The table lists 18 sheets that contain selenium. For each crystal it gives the ionisation energy and band gap. All values were calculated with PBE in GPAW. A separate relaxation with PBE+D3(BJ) gave the crystal structures.

| crystal | form | ionisation energy (eV) | band gap (eV) |
|---|---|---|---|
| HfTiSe2S2 | single layer | 5.47 | 0.00 |
| InSe | single layer | 5.78 | 1.70 |
| BiSbSe2I2 | single layer | 5.98 | 1.52 |
| ZrSe2 | 2 layers | 5.99 | 0.34 |
| Sc2CdSe4 | parallel, Se over a deeper Se | 5.42 | 1.28 |
| Bi2Te2Se | single layer | 5.35 | 0.91 |
| PtSnSe4 | 3 layers | 5.25 | 0.37 |
| PtSe2 | 2 layers | 4.80 | 0.21 |
| GeSn2Se6 | single layer | 5.82 | 0.48 |
| MoSe2 | 2 layers | 5.05 | 1.09 |
| SnSe2 | 3 layers | 5.70 | 0.66 |
| BiSbSe3 | single layer | 5.66 | 0.72 |
| ZrSeS | parallel, Se over Se | 5.71 | 0.41 |
| WSe2 | 2 layers | 4.93 | 1.27 |
| HfPt3Se8 | 2 layers | 5.02 | 0.31 |
| HfSe2 | 5 layers | 5.41 | 0.28 |
| BiSbTeSe2 | single layer | 5.57 | 0.91 |
| Hf3TiSe7S | 2 layers | 5.54 | 0.31 |

The ionisation energy ranges from 4.80 eV to 5.99 eV. The low end is PtSe2. The high end is ZrSe2. Knowing the ionisation energy does not help to predict the band gap for these crystals.